### Fermi velocity and maximum atomic spin moment for crystals of space group R3m

This table holds Fermi velocity and maximum atomic spin moment of 11 crystals of space group R3m. None of it is measured. I calculated everything with LDA in GPAW. I relaxed all crystal structures with PBEsol before these calculations. The mean atomic mass is not a calculated result. It follows from the formula.

```
crystal   mean Fermi velocity (×10⁵ m/s)  mean atomic mass (u)  max. spin moment of an atom (μB)
HfVSiC                             2.541                    67                               0.1
KTiSe2                             2.428                    61                               0.0
KTiPCl                             1.000                    38                               0.6
MnFeSeS                            2.795                    55                               3.2
CrAgTeSe                           3.550                    92                               2.8
NbCrCN                             2.509                    43                               1.6
KTiPI                              1.115                    61                               0.7
NaVS2                              0.932                    35                               1.7
KVSe2                              0.923                    62                               1.8
KTiPBr                             0.968                    49                               0.7
KMnSe2                             1.987                    63                               3.5
```

The maximum atomic spin moment ranges from 0.0 μB for KTiSe2 to 3.5 μB for KMnSe2. There is no obvious link between the mean atomic mass and the maximum atomic spin moment in these data. Crystals that contain titanium (4 of them) show a mean maximum atomic spin moment of 0.5 μB. The others show 2.1 μB.